Table of maximum shift of a host atom and outward shift of the neighbours for point defects in crystals that contain silver

The following table summarises maximum shift of a host atom and outward shift of the neighbours for 11 point defects in crystals that contain silver. The values were computed in the unnamed code at the PBEsol level.

| crystal | crystal structure | defect | max. shift of a host atom (Å) | mean outward shift of neighbours (Å) |
|---|---|---|---|---|
| Hf2AgSb3 | P-4m2 | Ag-on-Hf antisite, cell of 24 atoms | 0.181 | 0.017 |
| AlCd2AgTe4 | Pmm2 | Te-on-Cd antisite, cell of 32 atoms | 0.494 | 0.194 |
| Nb3Ag | P2/m | Nb vacancy (site 1 of 2), cell of 31 atoms | 0.134 | −0.035 |
| TaCr3Ag2S8 | R-3m | Cr vacancy, cell of 27 atoms | 0.285 | 0.099 |
| In2CuAgS4 | P-4m2 | In-on-Cu antisite, cell of 32 atoms | 0.360 | 0.268 |
| Ca3Ag3As2P | P-6 | As-on-Ag antisite, cell of 27 atoms | 0.198 | 0.026 |
| AgMo3 | P2/m | Ag-on-Mo antisite (14-fold site), cell of 24 atoms | 0.107 | 0.013 |
| Al4Ag3 | I4/mmm | Al vacancy (next to 4 Ag and 8 Al), cell of 34 atoms | 0.058 | −0.046 |
| AgAuO | Cmme | Ag-on-Au antisite, cell of 24 atoms | 0.042 | 0.041 |
| YMgAg | P-62m | Mg vacancy, cell of 26 atoms | 0.168 | −0.023 |
| CuAgHgSnTe4 | I-4 | Hg-on-Cu antisite, cell of 32 atoms | 0.253 | 0.246 |

The largest outward shift of the neighbours in the table is found for the In-on-Cu antisite in In2CuAgS4 (0.268 Å), the smallest for the Al vacancy in Al4Ag3 (−0.046 Å). A larger maximum shift of a host atom mostly goes with a larger outward shift of the neighbours. The tendency does not hold for the Mg vacancy in YMgAg compared with the Ag-on-Au antisite in AgAuO. With maximum shift of a host atom values of 0.168 Å and 0.042 Å, their outward shifts of the neighbours are −0.023 Å and 0.041 Å, so the outward shift of the neighbours of the Mg vacancy in YMgAg is smaller.